# Films with (110) faces that contain nitrogen and their calculated density of states near the Fermi level, mean nearest-neighbour distance and surface energy

The table below gives density of states near the Fermi level, mean nearest-neighbour distance and surface energy for 15 films with (110) faces that contain nitrogen. All values were obtained from r2SCAN calculations carried out in the unnamed plane-wave code.

| crystal | crystal structure | film | DOS within 0.2 eV of the Fermi level (states/eV per atom) | mean nearest-neighbour distance (Å) | surface energy (J/m²) |
|---|---|---|---|---|---|
| ZrTi2N2O(110) | I4mm | 6.6 Å | 0.435 | 2.0840 | 1.316 |
| HfTi2CN2(110) | I4/mmm | 6.6 Å | 0.273 | 2.0956 | 1.394 |
| InN(110) | rock salt | 16.5 Å | 0.082 | 2.2767 | 1.823 |
| ZrHfN2(110) | P4/mmm | 9.1 Å | 0.408 | 2.2107 | 1.662 |
| Y4HfN5(110) | I4/m | 10.7 Å | 0.259 | 2.2697 | 1.856 |
| Ti2N(110) | rutile | 10.4 Å | 0.723 | 2.0424 | 2.627 |
| SrCu2N2(110) | P2/m | 5.0 Å | 0.729 | 1.9886 | 0.225 |
| WMoN2(110) | Pmm2 | 7.0 Å | 0.545 | 2.0775 | 1.794 |
| ZrTiN2(110) | P4/mmm | 8.8 Å | 0.422 | 2.1086 | 1.453 |
| ZrN(110) | rock salt | 4.8 Å | 0.620 | 2.2200 | 2.928 |
| TiN(110) | rock salt | 13.4 Å | 0.411 | 2.0594 | 2.946 |
| Sc2CN(110) | P4/mmm | 9.2 Å | 0.483 | 2.2412 | 1.370 |
| WMoN(110) | Imma | 6.0 Å | 0.818 | 2.0031 | 2.877 |
| Hf3CN2(110) | I4/mmm | 6.9 Å | 0.215 | 2.2154 | 1.716 |
| TaMoN(110) | P4/nmm | 8.7 Å | 0.422 | 2.1482 | 2.566 |

The highest density of states near the Fermi level in the table belongs to WMoN(110) (0.818 states/eV per atom), and the lowest to InN(110) (0.082 states/eV per atom). A higher density of states near the Fermi level is mostly accompanied by a smaller mean nearest-neighbour distance in this set, though not in every case.

Compared with TiN(110), ZrN(110) has a higher density of states near the Fermi level (0.620 states/eV per atom versus 0.411 states/eV per atom) but a mean nearest-neighbour distance that is larger (2.2200 Å versus 2.0594 Å), contrary to the general tendency. Averaged over the 4 crystals that contain hafnium, the density of states near the Fermi level is 0.289 states/eV per atom. For the remaining crystals, the average is 0.517 states/eV per atom.